Here we give the elastic constant C33 and Debye temperature of 6 crystals of space group P4/mmm that contain oxygen. The values come from PBEsol calculations in VASP 6.6.1.

| crystal | C33 (GPa) | elastic Debye temperature (K) |
|---|---|---|
| BaSr2Hf3O9 | 367 | 503.32 |
| NaCaO2 | 169 | 481.09 |
| RbScHf2O6 | 381 | 474.53 |
| ScPb2SbO6 | 295 | 444.23 |
| Y2Sc2O | 152 | 385.04 |
| BaPdO2 | 142 | 379.15 |

Crystals with a higher elastic constant C33 mostly have a higher Debye temperature as well. There are exceptions. Compare RbScHf2O6 and BaSr2Hf3O9: elastic constant C33 381 GPa and 367 GPa, Debye temperature 474.53 K and 503.32 K. Here the crystal with the higher elastic constant C33 has the lower Debye temperature, against the trend. Of all crystals here, RbScHf2O6 has the highest elastic constant C33. Its value is 381 GPa. The lowest elastic constant C33 belongs to BaPdO2, with 142 GPa.